# Calculated mean nearest-neighbour distance and density, crystals that contain molybdenum

For 13 crystals that contain molybdenum I ran LDA calculations in SIESTA 5.4.2. The table gives the resulting mean nearest-neighbour distance and density. The mean atomic mass is not computed. I derived it from the formula.

| crystal | structure | mean nearest-neighbour distance (Å) | mean atomic mass (u) | density (g/cm³) |
|---|---|---|---|---|
| W7Mo | P-4m2 | 2.573 | 173 | 18.3 |
| Ta2WMo | Heusler | 2.755 | 160 | 16.6 |
| WMo | P2_1/m | 2.705 | 140 | 15.2 |
| TaMo | CsCl type | 2.749 | 138 | 14.4 |
| Ni4Mo | I4/m | 2.470 | 66 | 10.1 |
| MoN | NiAs type | 2.153 | 55 | 9.4 |
| Mo3SnTe7Se | P3m1 | 2.790 | 115 | 7.8 |
| Ti2Mo2Te7Se | P3m1 | 2.701 | 105 | 7.2 |
| Mo2Se3S | P-6m2 | 2.494 | 77 | 6.7 |
| WMoO6 | I4/mmm | 1.874 | 47 | 5.8 |
| WMoO6 | Cmcm | 1.816 | 47 | 5.7 |
| TiMoSe2S2 | P3m1 | 2.441 | 61 | 5.4 |
| NbMo3S8 | Imm2 | 2.398 | 53 | 5.2 |

The mean nearest-neighbour distance and the mean atomic mass tend to rise together in this table. Compare Mo3SnTe7Se and W7Mo. The mean nearest-neighbour distance of Mo3SnTe7Se is larger (2.790 Å against 2.573 Å), but its mean atomic mass, 115 u, is lower than that of W7Mo, 173 u. Of all entries, Mo3SnTe7Se has the largest mean nearest-neighbour distance (2.790 Å) and WMoO6 (Cmcm) the smallest (1.816 Å).